### Calculated change in volume per atom and distance to the site's neighbours of point defects in crystals that contain molybdenum

The following 8 point defects in crystals that contain molybdenum were calculated with CHGNet 0.3.0+D3(BJ) in the chgnet package, and the table gives their change in volume per atom and distance to the site's neighbours.

| crystal | crystal structure | defect | change in volume (%) | mean distance to neighbours (Å) |
|---|---|---|---|---|
| Mo4Se5S3 | Cm | 20% P | -2.30 | 2.4252 |
| Mo2SeS3 | P3m1 | 8.33% P | -0.46 | 2.4277 |
| WMoSe3S | P3m1 | V-doped, cell of 24 atoms | -0.79 | 2.4854 |
| WMoS4 | P-6m2 | 2.78% Cl | 0.24 | 2.4878 |
| WMo3S8 | Cm | 12.5% Cl | 2.01 | 2.4880 |
| WMoTeSe3 | P3m1 | V-doped, cell of 24 atoms | -0.74 | 2.5211 |
| W3MoSe8 | Pmm2 | 12.5% Br | 1.29 | 2.6176 |
| WMo3Se8 | P-6m2 | Sn-doped, cell of 36 atoms | 1.81 | 2.6935 |

A larger distance to the site's neighbours mostly goes with a larger change in volume per atom in this set. V-doped WMoTeSe3 and WMoS4 with 2.78% Cl do not follow this tendency. V-doped WMoTeSe3 has the larger distance to the site's neighbours (2.5211 Å against 2.4878 Å), but its change in volume per atom (-0.74 %) is smaller than that of WMoS4 with 2.78% Cl (0.24 %). The largest distance to the site's neighbours in the table belongs to Sn-doped WMo3Se8 (2.6935 Å), the smallest to Mo4Se5S3 with 20% P (2.4252 Å).